For 16 crystals of space group P4/mmm we computed the density of states near the Fermi level and density with AM05 in SIESTA 5.4.2, and the results are collected in the table.

| crystal | DOS within 0.2 eV of the Fermi level (states/eV per atom) | density (g/cm³) |
|---|---|---|
| ZrInCN | 0.213 | 7.4 |
| MgZr2As3Cl | 0.340 | 5.1 |
| NaBi | 0.372 | 6.8 |
| NaSc2HgTe4 | 0.321 | 6.3 |
| TiAlMo2 | 0.709 | 7.2 |
| NbSnPb2O6 | 0.300 | 8.6 |
| SrCaCu2O4 | 0.185 | 5.3 |
| NbAl2Ni4Mo | 0.624 | 7.8 |
| AgRu | 1.396 | 11.6 |
| LiCdAg6 | 0.284 | 9.5 |
| ReWO6 | 0.162 | 7.1 |
| SrGaNO2 | 1.020 | 5.5 |
| ZnCdCu2O4 | 0.487 | 7.4 |
| La6InHgC2 | 0.953 | 7.1 |
| GaPd5P | 0.128 | 10.4 |
| MgIn | 0.391 | 5.1 |

In this table the density and the density of states near the Fermi level show no clear relation to each other. The highest density of states near the Fermi level belongs to AgRu (1.396 states/eV per atom), the lowest density of states near the Fermi level to GaPd5P (0.128 states/eV per atom).